Bulk modulus and Young's modulus for a set of crystals that contain silicon

For 10 crystals that contain silicon we tabulate the bulk modulus and Young's modulus. These are computed results, obtained with PET-MAD-S 1.6 using UPET.

| crystal | structure | bulk modulus (GPa) | Young's modulus (GPa) |
|---|---|---|---|
| Si6Ge3Sn7 | Pm | 56.2 | 75 |
| Si3Ge4Pb | Cm | 66.2 | 95 |
| Si7Ge3 | R3m | 82.2 | 126 |
| TiTaSi2Ge2 | C2 | 143.7 | 261 |
| TiNbSi3Ge | C2 | 142.1 | 274 |
| Si4CN3 | Cmmm | 218.9 | 279 |
| Ti3Mo3Si4 | Amm2 | 178.1 | 287 |
| Zr3Hf2SiCN3 | Imm2 | 192.1 | 312 |
| TiTaMoSi6 | P2 | 169.8 | 335 |
| W2SiGeO8 | C2/m | 281.7 | 407 |

Of the crystals listed, W2SiGeO8 has the highest bulk modulus (281.7 GPa) and Si6Ge3Sn7 the lowest (56.2 GPa). There is a tendency, rather than a strict rule, for a higher Young's modulus to accompany a higher bulk modulus.

One case running against this is TiTaMoSi6, whose Young's modulus (335 GPa) exceeds that of Si4CN3 (279 GPa) while its bulk modulus (169.8 GPa) is lower than that of Si4CN3 (218.9 GPa). If we separate out the 6 crystals that contain germanium, their mean bulk modulus comes to 128.7 GPa, compared with 189.7 GPa for the rest.